**Point defects in crystals that contain barium, with calculated substitution energy, change in volume per atom and maximum gap near the Fermi level**

This table holds calculated substitution energy, change in volume per atom and maximum gap near the Fermi level for 12 point defects in crystals that contain barium. The method was r2SCAN+rVV10, and the unnamed program.

| crystal | crystal structure | defect | substitution energy (eV) | change in volume (%) | max. gap near the Fermi level (eV) |
|---|---|---|---|---|---|
| BaO2 | I4/mmm | Si-doped, cell of 24 atoms | 4.340 | 6.73 | 1.2 |
| Ba2SnO4 | I4/mmm | Pb-doped, cell of 35 atoms | 2.880 | 1.54 | 2.9 |
| Ba2MgAs2 | Cmc2_1 | Cs-doped, cell of 30 atoms | 2.773 | 0.96 | 1.3 |
| BaTiO3 | P4mm | Y-doped, cell of 40 atoms | -0.297 | -2.00 | 2.4 |
| BaSr2Ti3O9 | P-3m1 | Sc-doped, cell of 30 atoms | 1.732 | 2.65 | 2.6 |
| BaGeB2O6 | R-3 | S-doped, cell of 40 atoms | 4.056 | 3.24 | 4.1 |
| BaCuSi2P3 | P2_1/m | Al-doped, cell of 28 atoms | 0.101 | 0.24 | 0.4 |
| Ba2In2O5 | Ima2 | Cd-doped, cell of 36 atoms | 2.729 | 0.32 | 1.3 |
| Ba3P4 | Fdd2 | Y-doped, cell of 28 atoms | 0.571 | -3.23 | 0.6 |
| BaLa2PdO5 | P4/mbm | Fe-doped, cell of 36 atoms | -0.905 | -0.05 | 1.3 |
| BaZrO3 | I4/mcm | V-doped, cell of 40 atoms | 3.437 | -1.98 | 1.4 |
| BaBBiS4 | P-1 | Zn-doped, cell of 42 atoms | 1.827 | 0.42 | 1.9 |

The largest change in volume per atom in the table is that of Si-doped BaO2, at 6.73 %, and the smallest is that of Y-doped Ba3P4, at -3.23 %. The data show that a larger change in volume per atom is usually found alongside a higher substitution energy. V-doped BaZrO3 and Sc-doped BaSr2Ti3O9 do not follow the tendency. The substitution energy is 3.437 eV for V-doped BaZrO3 and 1.732 eV for Sc-doped BaSr2Ti3O9, so higher for V-doped BaZrO3, while the change in volume per atom of V-doped BaZrO3 (-1.98 %) is smaller than that of Sc-doped BaSr2Ti3O9 (2.65 %). All defects are taken as neutral. Their energies are given for exchange of atoms with the pure elements.